**Crystals with the Heusler structure: formation energy, density and lattice parameter a**

The 14 crystals with the Heusler structure in the table below were treated with SevenNet-0 in SevenNet 0.13.0, and their calculated formation energy, density and lattice parameter a are listed. The column for mean atomic mass requires no calculation, since it is fixed by the formula of each crystal.

| crystal | formation energy (eV/atom) | mean atomic mass (u) | density (g/cm³) | a (Å) |
|---|---|---|---|---|
| GaPt2Re | 0.001 | 162 | 17.037 | 6.315 |
| Ir2SiGe | −0.191 | 121 | 14.036 | 6.123 |
| RuWMo2 | −0.023 | 119 | 12.732 | 6.289 |
| HfNi2Sb | −0.396 | 104 | 11.223 | 6.276 |
| LiGa2Ir | −0.514 | 85 | 9.893 | 6.103 |
| LiGa2Pt | −0.621 | 85 | 9.601 | 6.182 |
| ZrNi2Sb | −0.422 | 83 | 8.704 | 6.317 |
| TiNi2Sb | −0.390 | 72 | 8.329 | 6.117 |
| ScGa2Ru | −0.517 | 71 | 7.521 | 6.317 |
| CrFe2Si | −0.381 | 48 | 7.356 | 5.574 |
| ScZn2Ru | −0.307 | 69 | 7.335 | 6.305 |
| VBeFe2 | −0.298 | 43 | 6.850 | 5.501 |
| VMn2Al | −0.323 | 47 | 6.328 | 5.820 |
| TiAlNi2 | −0.657 | 48 | 6.249 | 5.890 |

The highest density in the table is that of GaPt2Re (17.037 g/cm³), and the lowest is that of TiAlNi2 (6.249 g/cm³). In general, the mean atomic mass tends to be higher where the density is higher. This tendency is not without exceptions. VBeFe2 has a higher density than TiAlNi2 (6.850 g/cm³ against 6.249 g/cm³), yet its mean atomic mass is lower (43 u against 48 u). Although its atoms are heavier, TiAlNi2 is the less dense of the two because they take up more room, 12.770 Å³ per atom against 10.402 Å³ for VBeFe2. The density grows with each step down the group in the series TiNi2Sb 8.329 g/cm³, ZrNi2Sb 8.704 g/cm³, HfNi2Sb 11.223 g/cm³, in which all other elements are kept the same.